**Crystals that contain oxygen: formation energy, minimum optical phonon frequency, maximum zone-centre phonon frequency without LO shift and density**

The following table covers 8 crystals that contain oxygen. Their formation energy, minimum optical phonon frequency, maximum zone-centre phonon frequency without LO shift and density are not measured values but results of PBE+D3(BJ) calculations that I carried out with CP2K.

```
crystal,formation energy (eV/atom),min. optical phonon at Γ (cm⁻¹),"max. phonon at Γ, no LO shift (cm⁻¹)",density (g/cm³)
K8SeO3 (Pm-3m),-1.08,-41.55,243.4,2.4
CdPbO2 (P2_1/m),-0.94,41.81,480.8,7.5
CuBiO3 (R-3c),-0.70,-66.29,492.4,7.9
BaCaO2 (R-3m),-2.11,-179.67,533.3,3.4
LiBiO3 (R-3c),-1.23,-180.13,593.9,7.1
SnTeO4 (Cmmm),-1.09,84.31,643.1,6.2
Al2GaInO6 (R3),-2.36,158.53,689.6,5.6
KInSn2O6 (P4/mmm),-1.28,-170.41,779.1,6.0
```

Of the crystals in the table, CuBiO3 has the highest formation energy (−0.70 eV/atom) and Al2GaInO6 the lowest (−2.36 eV/atom). Where one crystal has a higher maximum zone-centre phonon frequency without LO shift than another, its formation energy is in most cases lower. CuBiO3 does not fit this tendency: its maximum zone-centre phonon frequency without LO shift is higher than that of K8SeO3 (492.4 cm⁻¹ against 243.4 cm⁻¹), yet its formation energy is higher (−0.70 eV/atom against −1.08 eV/atom). The phonon frequencies are tabulated below. By the usual convention, a negative value marks an imaginary frequency, which indicates that the structure is not stable in this arrangement.